The following table summarises the electron affinity, ionisation energy and minimum direct gap obtained so far for 7 films with (11-20) faces. Every value comes from a calculation with HSE06, run in VASP. Structural relaxation had already been carried out with PBEsol before these values were calculated.

| crystal | crystal structure | film | electron affinity (eV) | ionisation energy (eV) | minimum direct gap (eV) |
|---|---|---|---|---|---|
| MgZnSe2(11-20) | P3m1 | 4.1 Å | 2.97 | 6.881 | 3.908 |
| AlBN2(11-20) | P3m1 | 7.1 Å | 2.13 | 5.754 | 3.623 |
| CuScO2(11-20) | – | 10 Å, Sc at the surface | 1.39 | 4.886 | 3.580 |
| MgS2(11-20) | R-3m | 5.9 Å | 3.30 | 5.451 | 2.456 |
| ZnCd2Te3(11-20) | P3m1 | 6.7 Å | 3.40 | 5.729 | 2.422 |
| In2AsP(11-20) | R3m | 8.5 Å | 3.67 | 5.439 | 1.766 |
| Cd2PCl(11-20) | P3m1 | 8.6 Å | 4.03 | 5.728 | 1.702 |

The largest minimum direct gap in the table belongs to MgZnSe2(11-20) (3.908 eV), and the smallest to Cd2PCl(11-20) (1.702 eV). Looking across the table, the minimum direct gap and the electron affinity mostly move in opposite directions, so that a larger minimum direct gap usually comes with a smaller electron affinity. This tendency does not hold everywhere. MgZnSe2(11-20) has a larger minimum direct gap than CuScO2(11-20) (3.908 eV against 3.580 eV), yet its electron affinity of 2.97 eV is larger than the 1.39 eV of CuScO2(11-20).